For 13 crystals that contain germanium, the longitudinal speed of sound, Debye temperature and shear modulus were calculated with PET-OMAD-S in UPET 0.3.1. The values are collected in the following table. The column with the mean atomic mass is derived from the formula and not from any calculation.

| crystal | longitudinal speed of sound (km/s) | elastic Debye temperature (K) | shear modulus (GPa) | mean atomic mass (u) |
|---|---|---|---|---|
| WSiGe (Cmmm) | 6.04 | 504.1 | 153 | 94.85 |
| HfSiGe4N8 (R3m) | 7.62 | 645.5 | 126 | 43.51 |
| Hf3Ge3N8 (R-3m) | 6.55 | 545.5 | 123 | 61.82 |
| Ti3WSi5Ge3 (P2) | 6.61 | 544.8 | 107 | 57.15 |
| Mg3ZnGe2O8 (R-3m) | 7.82 | 670.8 | 92 | 29.40 |
| Si4GeC (C222_1) | 7.87 | 603.5 | 72 | 32.83 |
| Ti2VPd3Ge3 (Amm2) | 5.40 | 370.2 | 63 | 75.98 |
| Si14GeC (P-42m) | 8.02 | 572.3 | 56 | 29.86 |
| ZrPt3Si3Ge (Pm) | 4.39 | 276.5 | 47 | 104.17 |
| Si7Ge3 (R3m) | 6.57 | 451.1 | 47 | 41.45 |
| Si4GeSn (C222_1) | 5.82 | 384.9 | 40 | 50.61 |
| Si2Ge3Sn (Cmc2_1) | 4.97 | 325.7 | 37 | 65.46 |
| TaSi5Ge6 (Pmm2) | 4.87 | 289.2 | 28 | 63.10 |

- Among these crystals, Mg3ZnGe2O8 has the highest Debye temperature, at 670.8 K, and ZrPt3Si3Ge the lowest, at 276.5 K.
- Crystals with a higher Debye temperature tend to have a higher longitudinal speed of sound as well.
- HfSiGe4N8 and Si14GeC run against this tendency. HfSiGe4N8 has the higher Debye temperature of the two (645.5 K and 572.3 K), while its longitudinal speed of sound is lower (7.62 km/s and 8.02 km/s).